The values below were calculated, not measured. They cover lattice parameter a, lattice parameter b and band gap for 10 crystals of space group P-1 that contain nitrogen and were obtained with PBE in VASP 6.6.1.

| crystal | a (Å) | b (Å) | band gap (eV) |
|---|---|---|---|
| Rb3Ag2AuC6N6 | 7.9937 | 8.005 | 3.3 |
| Sc8Al2GaInN12 | 6.3245 | 6.325 | 0.8 |
| YAl10InN12 | 5.9460 | 6.692 | 3.6 |
| YScIn2N4 | 5.7994 | 6.646 | 0.8 |
| ScInN2 | 5.6696 | 6.518 | 1.2 |
| HfNF | 5.5736 | 5.612 | 2.9 |
| Sc8AlGaN10 | 5.4489 | 6.306 | 0.4 |
| YSc4Al4InN10 | 5.4273 | 6.190 | 1.0 |
| Sc2AlGaN4 | 5.3413 | 6.171 | 1.0 |
| ScAl2Ga2N5 | 5.2046 | 6.004 | 2.1 |

Of the crystals listed, Rb3Ag2AuC6N6 had the largest lattice parameter a, 7.9937 Å, and ScAl2Ga2N5 the smallest lattice parameter a, 5.2046 Å. A tendency showed between lattice parameter b and lattice parameter a: the two mostly rose together. YScIn2N4 and Sc8Al2GaInN12 did not fit the tendency. YScIn2N4 had the larger lattice parameter b, 6.646 Å against 6.325 Å, and still the smaller lattice parameter a, 5.7994 Å against 6.3245 Å. The 7 crystals that contain scandium had a mean lattice parameter a of 5.6022 Å, the others one of 6.5044 Å.